**Formation energy and minimum direct gap of crystals that contain scandium**

For 9 crystals that contain scandium, we calculate the formation energy and minimum direct gap with PBE+D3(BJ), running the calculations in the unnamed plane-wave code, and collect the results in the table below.

```
crystal            formation energy (eV/atom)  minimum direct gap (eV)
Sc2TeSeS (R3m)                         -1.599                    1.324
ScSbSe3 (Pnma)                         -0.962                    1.058
ScSbTe3 (P3m1)                         -0.453                    0.918
Sc2Br3F3 (R3)                          -2.864                    3.166
Sc2H3Br3 (R32)                         -1.129                    2.090
Sc2Bi2Te3Se3 (Cm)                      -0.749                    0.407
ScAuF4 (Cmmm)                          -2.562                    1.004
Sc3SbTe3Se3 (Pm)                       -1.089                    0.891
Sc3BiTe5Se (Cm)                        -0.901                    0.461
```

No crystal here has a formation energy above that of ScSbTe3, -0.453 eV/atom, and none falls below that of Sc2Br3F3, -2.864 eV/atom. Sort the crystals by minimum direct gap, and their formation energies mostly run the other way. The trend does not hold for ScSbTe3 and Sc3BiTe5Se. The minimum direct gap of ScSbTe3 (0.918 eV) exceeds that of Sc3BiTe5Se (0.461 eV), while the formation energy of ScSbTe3 (-0.453 eV/atom) is higher than the -0.901 eV/atom of Sc3BiTe5Se. Sc2H3Br3 and ScAuF4 break the pattern too. Sc2H3Br3 has the larger minimum direct gap, 2.090 eV against 1.004 eV, yet its formation energy of -1.129 eV/atom is higher than the -2.562 eV/atom of ScAuF4. On average, the formation energy comes to -0.958 eV/atom for the 5 crystals that contain tellurium and to -1.879 eV/atom for the rest.